Comparison of Fermi velocity, minimum optical phonon frequency and lattice parameter a across crystals with the Heusler structure

Calculations with PBE in the unnamed code were carried out for 13 crystals with the Heusler structure, and the resulting Fermi velocity, minimum optical phonon frequency and lattice parameter a are tabulated below.

| crystal | mean Fermi velocity (×10⁵ m/s) | min. optical phonon at Γ (cm⁻¹) | a (Å) |
|---|---|---|---|
| ZnIn2Ag | 13.88 | 63 | 7.060 |
| AlCu2Au | 12.29 | 143 | 6.098 |
| ZnCu2Ag | 12.18 | 133 | 6.083 |
| Al2CoPt | 6.50 | 161 | 5.975 |
| Ni2PdSn | 5.59 | 146 | 6.104 |
| LiZn2Ru | 5.04 | 170 | 6.020 |
| TaZn2Ru | 4.94 | 102 | 6.165 |
| GdLuIn2 | 4.22 | 93 | 7.509 |
| Al2CoNi | 4.19 | 198 | 5.758 |
| Ta2GaMo | 2.70 | 92 | 6.454 |
| Co2RuSi | 2.65 | 201 | 5.772 |
| TiAl2Co | 1.97 | 137 | 6.063 |
| TiCo2Bi | 1.40 | 80 | 6.231 |

Of the crystals listed, GdLuIn2 has the largest lattice parameter a (7.509 Å), while Al2CoNi has the smallest lattice parameter a (5.758 Å). On the whole, a higher minimum optical phonon frequency is accompanied by a smaller lattice parameter a, though some exceptions occur.

Exceptions do occur. For Ni2PdSn, a minimum optical phonon frequency of 146 cm⁻¹ is found together with a lattice parameter a of 6.104 Å, and for ZnCu2Ag, a minimum optical phonon frequency of 133 cm⁻¹ together with a lattice parameter a of 6.083 Å. Thus Ni2PdSn has the higher minimum optical phonon frequency, but its lattice parameter a is larger. The table may be divided into the 5 crystals that contain cobalt and the others. The mean lattice parameter a is 5.960 Å in the first group and 6.437 Å in the second.